The volume per atom and density shown for these 10 crystals of three elements come from PBE+D3(BJ) calculations run in CP2K. The column of mean atomic mass is taken from the formula of each crystal.

```
crystal           volume per atom (Å³)  mean atomic mass (u)  density (g/cm³)
In2CdSe4 (I-4m2)                25.418                 93.99            6.140
Al4Sb3P (P-43m)                 26.779                 63.02            3.908
PbCO4 (I4_1md)                  15.982                 47.20            4.904
AlB3Sb4 (P-6m2)                 24.127                 68.31            4.701
CsSb4F13 (I-4)                  17.242                 48.16            4.638
InBiS3 (Cm)                     23.635                 84.00            5.901
GaAl3N4 (P-43m)                 10.692                 25.84            4.013
CdSnO2 (Cm)                     19.044                 65.78            5.736
Hg2AsBr (P3m1)                  27.878                139.00            8.280
SiGe5Sn2 (Pm)                   25.617                 78.58            5.094
```

The largest volume per atom is found for Hg2AsBr and the smallest for GaAl3N4, with 27.878 Å³ and 10.692 Å³. As a rule, the mean atomic mass is higher where the volume per atom is larger, with some exceptions. Al4Sb3P runs against this: its volume per atom is larger than that of InBiS3 (26.779 Å³ against 23.635 Å³), yet its mean atomic mass is lower (63.02 u against 84.00 u).